### Crystals of space group R3c: lattice parameter c and longitudinal speed of sound

Below are lattice parameter c and longitudinal speed of sound for 9 crystals of space group R3c. Every value comes from PBEsol calculations done in Quantum ESPRESSO.

```
crystal    c (Å)  longitudinal speed of sound (km/s)
AlGaO3   13.2083                               8.605
LiTaSe3  17.3377                               3.507
LiBiO3   14.2395                               4.936
YGaO3    13.3441                               6.268
AlInS3   16.8054                               5.868
LiNbO3   13.8269                               6.579
HfZnO3   14.2977                               5.815
AlInO3   13.3340                               7.174
ScAlO3   13.1236                               8.978
```

The highest longitudinal speed of sound in the table belongs to ScAlO3 (8.978 km/s), the lowest longitudinal speed of sound to LiTaSe3 (3.507 km/s). Crystals with a higher longitudinal speed of sound tend to have a smaller lattice parameter c, though not in every case. Not every pair follows the tendency. The longitudinal speed of sound of AlInS3 is higher than that of LiBiO3 (5.868 km/s versus 4.936 km/s), while its lattice parameter c of 16.8054 Å is larger than the 14.2395 Å of LiBiO3. The 4 crystals that contain aluminium have a mean longitudinal speed of sound of 7.656 km/s, against 5.421 km/s for the rest.